Here I collect 11 films with (001) faces and give their density of states near the Fermi level and maximum atomic spin moment, each calculated with LDA using FLEUR. The geometries were fixed in advance by a relaxation with PBEsol, and these calculations used them as they were.

| crystal | crystal structure | film | DOS within 0.2 eV of the Fermi level (states/eV per atom) | max. spin moment of an atom (μB) |
|---|---|---|---|---|
| FeCoSnO3(001) | – | 13 Å, Sn at the surface | 0.639 | 3.5 |
| MnAlGe(001) | P4/nmm | 17.5 Å | 0.693 | 1.8 |
| FeB(001) | – | 7 Å, B at the surface | 0.828 | 1.5 |
| Fe2CoO3(001) | – | 13 Å, Fe at the surface | 0.852 | 3.5 |
| Fe3Co2(001) | I4/mmm | 14.1 Å | 1.045 | 2.8 |
| Fe3Ni2(001) | – | 13 Å, Ni at the surface | 1.152 | 2.4 |
| Co(001) | fcc | 15.6 Å | 1.254 | 1.8 |
| FeCo2(001) | I4/mmm | 21.3 Å | 1.323 | 2.3 |
| SmS(001) | rock salt | 5.7 Å | 4.920 | 5.7 |
| PrN(001) | rock salt | 5.0 Å | 5.195 | 1.8 |
| HoN(001) | rock salt | 4.8 Å | 7.490 | 3.8 |

Knowing the maximum atomic spin moment of a crystal in this table tells me little about its density of states near the Fermi level. Of all the crystals here, SmS(001) has the largest maximum atomic spin moment (5.7 μB), while FeB(001) has the smallest (1.5 μB).